The table lists 17 films with (010) faces with their electron affinity and band gap, calculated with PBEsol in VASP.

```
crystal           crystal structure                    film  electron affinity (eV)  band gap (eV)
Ga2In3As2P3(010)               Imm2                   4.1 Å                     3.9            1.0
BaSn2PbS4(010)                 C2/m                  10.5 Å                     3.1            0.8
Si2SnN4(010)                 P2_1/m                   7.6 Å                     5.5            0.2
AlAgSeS(010)                     Cc                  12.2 Å                     4.1            1.7
BiSI(010)                      Pnma                   6.2 Å                     4.1            1.4
ScAlGaN3(010)                  Imm2                   8.7 Å                     2.7            1.8
AlGa2In2P5(010)                  Cm                   5.9 Å                     4.9            0.5
BaCl2(010)                     Pnma                   7.0 Å                     1.9            5.2
ScGaIn2N4(010)                    –  9 Å, Ga at the surface                     4.4            0.3
MgZn2O3(010)                   Imm2                  14.5 Å                     4.6            1.6
Al3Ga2As3P2(010)                 Cm                   4.0 Å                     3.8            1.8
Ga2AsN(010)                      Cm                  16.0 Å                     4.1            1.0
Al3Ga2InN6(010)                  Cm                  14.4 Å                     3.9            2.1
Ga6As5P(010)                     Cm                  17.9 Å                     4.1            0.8
ZnCd3HgTe5(010)                  Cm                   4.5 Å                     3.4            1.8
Li5AlO4(010)                   Pmmn                   6.4 Å                     1.7            3.2
LiC(010)                       Immm                  12.1 Å                     3.6            2.6
```

As a rule, the electron affinity falls as the band gap rises in this table. AlAgSeS(010) and BaSn2PbS4(010) run against this. AlAgSeS(010) has the larger band gap (1.7 eV against 0.8 eV), but its electron affinity, 4.1 eV, is larger than the 3.1 eV of BaSn2PbS4(010). The largest electron affinity in the table is found for Si2SnN4(010) (5.5 eV), the smallest for Li5AlO4(010) (1.7 eV).